Listed below are 9 crystals of space group Pmm2 together with their mean nearest-neighbour distance, density of states near the Fermi level and formation energy. These values were obtained from calculations with AM05 performed in SIESTA. Values of the mean atomic mass were taken from the chemical formula and did not come from the calculations.

```
crystal    mean nearest-neighbour distance (Å)  mean atomic mass (u)  DOS within 0.2 eV of the Fermi level (states/eV per atom)  formation energy (eV/atom)
Ag3Pd3Sn2                                 2.84                   110                                                      0.378                      -0.248
Ni3Ag3Sn2                                 2.71                    92                                                      0.637                       0.083
Al2Cu3Ag3                                 2.65                    71                                                      0.314                      -0.059
Zr2TiVSi4                                 2.57                    49                                                      0.516                      -0.609
TaRuSn2O6                                 2.04                    62                                                      0.318                      -1.612
GaCu6Sb                                   2.56                    72                                                      0.265                      -0.006
Cu3Ag3Sn2                                 2.76                    94                                                      0.267                       0.061
Cu6SiSn                                   2.52                    66                                                      0.237                      -0.045
TiTaCu6                                   2.51                    76                                                      0.454                      -0.014
```

Of the crystals in the table, Ni3Ag3Sn2 had the highest density of states near the Fermi level, at 0.637 states/eV per atom, and Cu6SiSn the lowest, at 0.237 states/eV per atom. The density of states near the Fermi level did not follow the mean nearest-neighbour distance in any recognizable way among these crystals. The 5 crystals that contain copper had a mean density of states near the Fermi level of 0.307 states/eV per atom, against 0.462 states/eV per atom for the others.